The table lists effective hole mass and minimum direct gap for 8 crystals that contain magnesium. All values were obtained from PBE+D3 calculations in SIESTA 5.4.2. Before the present calculations, each structure was relaxed with PBE.

| crystal | hole mass (mₑ) | minimum direct gap (eV) |
|---|---|---|
| MgZn2CdO4 (R3m) | 0.7 | 0.6 |
| Mg3Zn3Cd2O8 (P3m1) | 0.8 | 0.7 |
| MgZn5O6 (Cm) | 0.6 | 1.3 |
| MgZn2CdTe4 (Pm) | 0.2 | 1.3 |
| Mg3B2Se6 (Pnnm) | 1.0 | 1.5 |
| Mg3B2S6 (Pnnm) | 1.2 | 1.9 |
| Mg2SiSnN4 (I-4) | 1.1 | 2.4 |
| Mg4CdO5 (Immm) | 1.9 | 2.6 |

In general, effective hole mass and minimum direct gap rise together in this set. An exception is MgZn2CdO4, whose effective hole mass of 0.7 mₑ exceeds that of MgZn2CdTe4 (0.2 mₑ), yet whose minimum direct gap (0.6 eV) is smaller than that of MgZn2CdTe4 (1.3 eV).